We run VASP 6.6.1 with PBE+D3(BJ) on 11 point defects in crystals that contain phosphorus and report their calculated change in volume per atom and distance to the site's neighbours in the table.

| crystal | crystal structure | defect | change in volume (%) | mean distance to neighbours (Å) |
|---|---|---|---|---|
| Hf2P3I3 | Pm | 16.7% Se | -3.32 | 2.918 |
| LiHgP | R3m | 25% Se, +3% biaxial strain in the (111) plane | 2.56 | 2.778 |
| Cd2PCl | P3m1 | 5.56% Bi | 0.97 | 2.638 |
| TiPBr | Pmmn | Sc-doped, cell of 24 atoms | 2.15 | 2.584 |
| As4P | Cm | Ge-doped, cell of 30 atoms | -0.33 | 2.529 |
| As4P3Cl3 | Pc | S-doped, cell of 40 atoms | -0.10 | 2.521 |
| TiPI | P3m1 | S-doped, cell of 27 atoms | 0.39 | 2.422 |
| Al2PN | R3m | 14.3% S | -1.07 | 2.295 |
| SiPCl | Cc | Br-doped, cell of 30 atoms | 0.82 | 2.241 |
| AsPN2F4 | Cm | O-doped, cell of 24 atoms | 2.37 | 1.840 |
| Ga3P3H2 | R3m | Ge-doped, cell of 32 atoms | 1.64 | 1.542 |

The distance to the site's neighbours does not follow the change in volume per atom in any clear way here. At 2.56 %, the change in volume per atom of LiHgP with 25% Se exceeds that of every other crystal here, and at -3.32 %, the change in volume per atom of Hf2P3I3 with 16.7% Se falls below all the rest.